The following entries cover 8 crystals that contain chlorine. Their refractive index, minimum direct gap and birefringence are calculated values, obtained with PBE+D3(BJ) in Quantum ESPRESSO. The geometries were taken from an earlier relaxation with PBE.

\begin{tabular}{lrrr}
\hline
crystal & long-wavelength refractive index & minimum direct gap (eV) & birefringence, extraordinary less ordinary index \\
\hline
Li2ClF (P4/mmm) & 1.6 & 6.610 & -0.038 \\
SrCl2 (fluorite) & 1.7 & 5.523 & 0.000 \\
RbClO3 (R3m) & 1.5 & 5.277 & -0.117 \\
NaCl (rock salt) & 1.6 & 5.023 & 0.000 \\
CsCl (CsCl type) & 1.7 & 5.006 & 0.000 \\
CsRbClF (P4mm) & 1.5 & 4.837 & -0.005 \\
NaLiBrCl (R3m) & 1.7 & 4.486 & -0.009 \\
LaClO (P4/nmm) & 2.1 & 4.158 & -0.060 \\
\hline
\end{tabular}

The values give no sign of a systematic link between the refractive index and the birefringence.